## The band gap, electron affinity and ionisation energy of single layers

The table below lists the band gap, electron affinity and ionisation energy of 7 single layers, all calculated with PBE+D2 in Quantum ESPRESSO.

| crystal | band gap (eV) | electron affinity (eV) | ionisation energy (eV) |
|---|---|---|---|
| H3OF | 7.1 | 1.79 | 8.9 |
| NiO2 | 1.2 | 6.86 | 8.0 |
| As2O3 | 3.9 | 2.17 | 6.1 |
| MoS2 | 1.6 | 4.32 | 5.9 |
| BN | 4.7 | 1.14 | 5.8 |
| MoSe2 | 1.4 | 3.90 | 5.3 |
| MoTe2 | 1.1 | 3.69 | 4.8 |

Crystals with a larger electron affinity tend to have a smaller band gap, although the relation is not strict. The comparison of MoS2 with MoTe2 runs against this pattern. Although MoS2 has a larger electron affinity (4.32 eV versus 3.69 eV), its band gap of 1.6 eV is larger than that of MoTe2 (1.1 eV). In this set, H3OF stands at the top in band gap, with 7.1 eV, and MoTe2 at the bottom, with 1.1 eV.